## Crystals that contain boron: volume per atom and width of the top valence band

For 9 crystals that contain boron, the table gives the volume per atom and width of the top valence band obtained from PBEsol calculations in the unnamed plane-wave code.

| crystal | structure | volume per atom (Å³) | top valence band width (eV) |
|---|---|---|---|
| BN | zinc blende | 5.86 | 6.6 |
| BN | Pm-3n | 7.19 | 3.1 |
| B2O3 | Cmc2_1 | 7.48 | 0.6 |
| BAsO4 | I-4 | 11.53 | 0.5 |
| BP | zinc blende | 11.54 | 5.6 |
| BP | P4_2/mnm | 12.19 | 3.7 |
| BAs | P6_422 | 12.56 | 3.0 |
| BAs | wurtzite | 13.53 | 4.7 |
| BAs | P4_2/mnm | 14.32 | 3.6 |

Among these crystals, BN (zinc blende) has the largest width of the top valence band, at 6.6 eV, while BAsO4 has the smallest, at 0.5 eV. Between the width of the top valence band and the volume per atom, no clear relation can be seen in these results.